For 13 point defects in crystals that contain nitrogen, maximum shift of a host atom, outward shift of the neighbours and density of states near the Fermi level were computed at the PBEsol level using VASP 6.6.1 and are summarized in the table.

```
crystal   crystal structure                                               defect  max. shift of a host atom (Å)  mean outward shift of neighbours (Å)  DOS within 0.4 eV of the Fermi level (states/eV per atom)
VMoN2                 P-3m1                         Mo vacancy, cell of 35 atoms                            0.1                                 0.014                                                       0.44
ZrTiCN               P4/mmm                         Ti vacancy, cell of 31 atoms                            0.2                                 0.174                                                       0.24
Zr2N               P4_2/mnm                          N vacancy, cell of 23 atoms                            0.1                                 0.049                                                       0.63
ZrTi2CN2               I4mm                    N-on-C antisite, cell of 30 atoms                            0.0                                 0.007                                                       0.33
AlInSbN                P3m1    Sb-on-In antisite (3-fold site), cell of 32 atoms                            0.1                                 0.060                                                       0.23
ZrHf4N5                 R3m           Hf vacancy (site 1 of 4), cell of 29 atoms                            0.3                                 0.269                                                       0.30
Zr4HfN5                I4/m  N vacancy (next to 1 Hf and 5 Zr), cell of 29 atoms                            0.1                                 0.056                                                       0.34
Nb2CN                  Imma      N-on-C antisite (site 2 of 2), cell of 32 atoms                            0.1                                 0.054                                                       0.38
Nb2N                  P-31m            N vacancy (site 1 of 2), cell of 26 atoms                            0.0                                 0.015                                                       0.52
ZrTi3N4               Pm-3m                  Ti-on-Zr antisite, cell of 32 atoms                            0.1                                -0.054                                                       0.42
HfTiN2               P4/mmm  N vacancy (next to 4 Hf and 2 Ti), cell of 31 atoms                            0.1                                 0.039                                                       0.41
TaNbCN                 P3m1                  Ta-on-Nb antisite, cell of 36 atoms                            0.1                                -0.007                                                       0.56
TaNb3N4                Pmm2           Nb vacancy (site 2 of 3), cell of 31 atoms                            0.1                                 0.069                                                       0.25
```

Crystals with a higher density of states near the Fermi level tend to have a smaller outward shift of the neighbours. For the N vacancy in Zr2N and the N-on-C antisite in ZrTi2CN2 the trend does not hold: the N vacancy in Zr2N has the higher density of states near the Fermi level (0.63 states/eV per atom, 0.33 states/eV per atom for the N-on-C antisite in ZrTi2CN2), and its outward shift of the neighbours of 0.049 Å is larger than the 0.007 Å of the N-on-C antisite in ZrTi2CN2.

The Hf vacancy in ZrHf4N5 and the Sb-on-In antisite in AlInSbN also depart from the trend. The Hf vacancy in ZrHf4N5 has the higher density of states near the Fermi level (0.30 states/eV per atom against 0.23 states/eV per atom), but its outward shift of the neighbours is larger than that of the Sb-on-In antisite in AlInSbN (0.269 Å against 0.060 Å). The highest density of states near the Fermi level is found for the N vacancy in Zr2N, the lowest density of states near the Fermi level for the Sb-on-In antisite in AlInSbN.